## Computed values for crystals of space group P4/mmm that contain hydrogen: volume per atom, electronic permittivity and density

For 7 crystals of space group P4/mmm that contain hydrogen I ran PBE calculations in VASP. The table shows the resulting volume per atom, electronic permittivity and density. The mean atomic mass column comes straight from the chemical formula, not from the calculations. Keep in mind that PBE tends to overestimate volumes a little, which makes the densities slightly too low.

| crystal | volume per atom (Å³) | electronic relative permittivity | density (g/cm³) | mean atomic mass (u) |
|---|---|---|---|---|
| InHF2 | 16.9 | 2.77 | 3.78 | 38.5 |
| GaHF2 | 12.8 | 2.92 | 3.53 | 27.2 |
| YHF2 | 20.3 | 2.33 | 2.61 | 32.0 |
| ScHF2 | 16.1 | 2.79 | 2.16 | 21.0 |
| RbNaH2 | 21.8 | 3.06 | 2.10 | 27.6 |
| RbKH2 | 25.5 | 2.77 | 2.06 | 31.6 |
| NaLiH2 | 11.3 | 3.48 | 1.17 | 8.0 |

The electronic permittivity ranges from 2.33 for YHF2 up to 3.48 for NaLiH2. The mean atomic mass and the electronic permittivity run against each other fairly well: a higher mean atomic mass mostly means a lower electronic permittivity, with some exceptions. I'd point to RbNaH2 and ScHF2 as one exception. The mean atomic mass is 27.6 u for RbNaH2 and 21.0 u for ScHF2, while the electronic permittivity is 3.06 for RbNaH2 and 2.79 for ScHF2, so the electronic permittivity of RbNaH2 is higher despite its higher mean atomic mass.